Listed here are 13 crystals that contain platinum together with their density and formation energy, which were computed with vdW-DF-C09 using SIESTA. These results say nothing about whether each of the crystals can be made, and several exist only on paper.

```
crystal             density (g/cm³)  formation energy (eV/atom)
Ni3Pt3As2 (P-4m2)              13.9                     -0.0132
Ni2Pt (Immm)                   14.2                     -0.0550
Ni3Pt3Sn2 (P-4m2)              14.2                     -0.2887
Pd3PtIr2Ge3 (Pm)               13.6                     -0.2963
PtSe2 (CdI2 type)               9.5                     -0.2974
Ni2PtRu2Si10 (R3m)              6.0                     -0.3569
PdPtGe (Pm)                    13.6                     -0.4462
NiPtSi (P3m1)                  11.7                     -0.5185
Al6Ni2CuPt3 (Cmmm)              9.5                     -0.6971
HfPtSe4 (P2/m)                  8.4                     -0.7851
Al6CuPt3Ir2 (Cmmm)             11.8                     -0.7883
ZrPtSe2S2 (C2/m)                6.7                     -0.9773
HfPtSe2S2 (C2/m)                7.8                     -0.9796
```

The formation energy ranges from -0.9796 eV/atom for HfPtSe2S2 up to -0.0132 eV/atom for Ni3Pt3As2. In general, a higher density goes along with a higher formation energy in this set. The tendency does not hold for every pair. Al6CuPt3Ir2 has the higher density (11.8 g/cm³ against 6.0 g/cm³ for Ni2PtRu2Si10), yet its formation energy of -0.7883 eV/atom is lower than that of Ni2PtRu2Si10, at -0.3569 eV/atom. A mean formation energy of -0.7599 eV/atom is found for the 4 crystals that contain selenium, against -0.3845 eV/atom for all other entries.